## Calculated band gaps for crystals that contain mercury

Here are 12 crystals that contain mercury. The columns show band gaps. These are calculated values. The method is r2SCAN, and the program is VASP. The crystal structures were relaxed beforehand with rev-vdW-DF2. The mean atomic mass comes straight from the chemical formula. It is not part of the calculations.

```
crystal    structure  mean atomic mass (u)  band gap (eV)
HgS             Cmcm                116.33          0.000
HgAsI2N         Amm2                108.66          1.360
HgSnS2           R3m                 95.86          0.680
HgS        rock salt                116.33          0.000
HgPbSeS       P6_3mc                129.71          0.872
HgSbI2N         Amm2                118.03          1.535
HgPb2I6         P3m1                152.93          1.481
HgS           I4/mmm                116.33          0.000
HgBiS2          P3m1                118.42          0.000
HgS         wurtzite                116.33          0.000
ZnHgSn2O4       P4mm                 70.92          0.212
HgPI2N          Amm2                 99.87          1.310
```

Consider HgPI2N 1.310 eV, HgAsI2N 1.360 eV, HgSbI2N 1.535 eV. One element is replaced by the next in its group. The band gap goes up each time. In this set, the band gap does not follow the mean atomic mass in any clear way. Compare HgSbI2N with HgBiS2. The mean atomic mass is almost equal, 118.03 u against 118.42 u. The band gap is not: 1.535 eV against 0.000 eV.